Crystals of two elements: density and volume per atom

Here we turn to 16 crystals of two elements. Their density and volume per atom, as calculated with WC in SIESTA, are listed in the table that follows. The column for the mean atomic mass requires no calculation, as it is given by the formula of each crystal.

<table>
<tr><th>crystal</th><th>mean atomic mass (u)</th><th>density (g/cm³)</th><th>volume per atom (Å³)</th></tr>
<tr><td>AgPt3 (I4/mmm)</td><td>173</td><td>18.560</td><td>15.5</td></tr>
<tr><td>HgTe (P6_3/mmc)</td><td>164</td><td>8.158</td><td>33.4</td></tr>
<tr><td>WMo (CsCl type)</td><td>140</td><td>14.840</td><td>15.7</td></tr>
<tr><td>CdTe (wurtzite)</td><td>120</td><td>5.787</td><td>34.4</td></tr>
<tr><td>Zn2Au (antifluorite)</td><td>109</td><td>9.958</td><td>18.2</td></tr>
<tr><td>YPd3 (Cu3Au type)</td><td>102</td><td>10.090</td><td>16.8</td></tr>
<tr><td>RhRu5 (P-3m1)</td><td>101</td><td>12.451</td><td>13.5</td></tr>
<tr><td>CoAs2 (Pnnm)</td><td>70</td><td>7.509</td><td>15.4</td></tr>
<tr><td>Ti3Ag (Pm-3n)</td><td>63</td><td>6.362</td><td>16.4</td></tr>
<tr><td>CoCu (C2)</td><td>61</td><td>9.326</td><td>10.9</td></tr>
<tr><td>Sr3Ca4 (Cm)</td><td>60</td><td>2.330</td><td>43.1</td></tr>
<tr><td>Zn3Al (Cu3Au type)</td><td>56</td><td>6.505</td><td>14.2</td></tr>
<tr><td>ZnS (P4_2/mnm)</td><td>49</td><td>3.904</td><td>20.7</td></tr>
<tr><td>AlCu (P4/nmm)</td><td>45</td><td>5.675</td><td>13.2</td></tr>
<tr><td>Al2S3 (R-3c)</td><td>30</td><td>2.865</td><td>17.4</td></tr>
<tr><td>Si3C (R3m)</td><td>24</td><td>2.757</td><td>14.5</td></tr>
</table>

The density ranges from 2.330 g/cm³ for Sr3Ca4 up to 18.560 g/cm³ for AgPt3. We can see a general tendency here: where the mean atomic mass is higher, the density is mostly higher as well. Looking closely, CdTe and CoCu do not fit the pattern. The mean atomic mass is 120 u for CdTe and 61 u for CoCu, while the density is 5.787 g/cm³ for CdTe and 9.326 g/cm³ for CoCu, so the density of CdTe is lower. Density is the mean atomic mass over the volume per atom, so the heavier atoms of CdTe are outweighed by the space they fill. Each takes up 34.4 Å³, against 10.9 Å³ in CoCu, and this is why CdTe is the less dense crystal. With 61 u and 60 u, CoCu and Sr3Ca4 hardly differ in mean atomic mass, and yet the density of CoCu, 9.326 g/cm³, is clearly distinct from that of Sr3Ca4, 2.330 g/cm³.